# Computed mean nearest-neighbour distance and surface energy for films with (0001) faces

The mean nearest-neighbour distance and surface energy of 12 films with (0001) faces were calculated with SevenNet-l3i5 in SevenNet, and the results are collected in the following table.

```
crystal         crystal structure    film  mean nearest-neighbour distance (Å)  surface energy (J/m²)
Te(0001)                   P3_121  11.9 Å                                 2.90                    0.2
Al2Ni9Ge(0001)              P-3m1   6.1 Å                                 2.49                    1.9
TlMo3Te3(0001)             P6_3/m  11.5 Å                                 2.85                    0.6
MgAl2(0001)             CdI2 type  21.5 Å                                 2.90                    0.8
SiO2(0001)                 P3_121   9.1 Å                                 1.60                    2.2
Si3N4(0001)                P6_3/m   4.4 Å                                 1.67                    2.8
CrSi2(0001)                P6_222   6.3 Å                                 2.47                    1.5
Nb3Te4(0001)               P6_3/m   9.0 Å                                 2.76                    0.6
Co2Ru(0001)             CdI2 type   6.2 Å                                 2.60                    3.9
Fe(0001)                      hcp  15.4 Å                                 2.43                    2.0
Al3Cu2(0001)                P-3m1  20.0 Å                                 2.48                    1.2
LuOF(0001)                   R-3m   6.2 Å                                 2.25                    1.1
```

Surface energy and mean nearest-neighbour distance are negatively correlated in this set: crystals whose surface energy is higher mostly have a smaller mean nearest-neighbour distance. Compared with LuOF(0001), Co2Ru(0001) combines a higher surface energy (3.9 J/m² versus 1.1 J/m²) with a larger mean nearest-neighbour distance (2.60 Å versus 2.25 Å), contrary to the tendency stated above. The 3 crystals that contain tellurium have a mean surface energy of 0.5 J/m², compared with 1.9 J/m² for the others.